**Calculated mean nearest-neighbour distance, elastic constant C11, elastic constant C33 and density of crystals of space group R3**

We computed the mean nearest-neighbour distance, elastic constant C11, elastic constant C33 and density of 15 crystals of space group R3 with PET-MAD-S 1.6 in UPET 0.3.1. The values are listed below.

\begin{tabular}{lrrrr}
\hline
crystal & mean nearest-neighbour distance (Å) & C11 (GPa) & C33 (GPa) & density (g/cm³) \\
\hline
K3SI & 3.159 & 20.1 & 16.41 & 2.1 \\
Na7Pt4Sb & 2.738 & 21.9 & 41.98 & 5.8 \\
Ag3SBr & 2.584 & 52.5 & 46.58 & 6.4 \\
Ag3SCl & 2.544 & 53.9 & 51.01 & 5.9 \\
Ag3SI & 2.642 & 55.8 & 52.44 & 6.7 \\
Na2VBiO6 & 1.994 & 184.0 & 93.11 & 5.3 \\
Pt4Bi7Sb & 2.765 & 136.4 & 137.82 & 12.8 \\
LuGaO3 & 2.007 & 315.3 & 219.05 & 8.2 \\
GaInO3 & 1.998 & 336.6 & 223.81 & 6.7 \\
GeSn6C5 & 2.231 & 208.9 & 232.70 & 6.6 \\
LuGaIn2O6 & 2.050 & 307.0 & 235.54 & 7.9 \\
Zr6CN3 & 2.265 & 328.9 & 322.87 & 6.8 \\
Zr3Si3N8 & 1.803 & 281.2 & 371.20 & 4.8 \\
TaWMoN3 & 2.189 & 477.6 & 550.34 & 13.5 \\
W2MoN3 & 1.974 & 322.0 & 558.04 & 11.8 \\
\hline
\end{tabular}

In most cases, a higher elastic constant C11 goes together with a higher elastic constant C33. GaInO3 is an exception to this trend: its elastic constant C11 is higher than that of Zr3Si3N8 (336.6 GPa against 281.2 GPa), yet its elastic constant C33 is lower (223.81 GPa against 371.20 GPa). If the table is split into the 4 crystals that contain sulfur and the others, the mean elastic constant C11 is 45.6 GPa for the first group and 265.4 GPa for the second. The elastic constant C11 goes up at some steps and down at others in the series Ag3SCl 53.9 GPa, Ag3SBr 52.5 GPa, Ag3SI 55.8 GPa, in which one element moves down its group while the rest stays the same. The elastic constant C11 ranges from 20.1 GPa for K3SI to 477.6 GPa for TaWMoN3.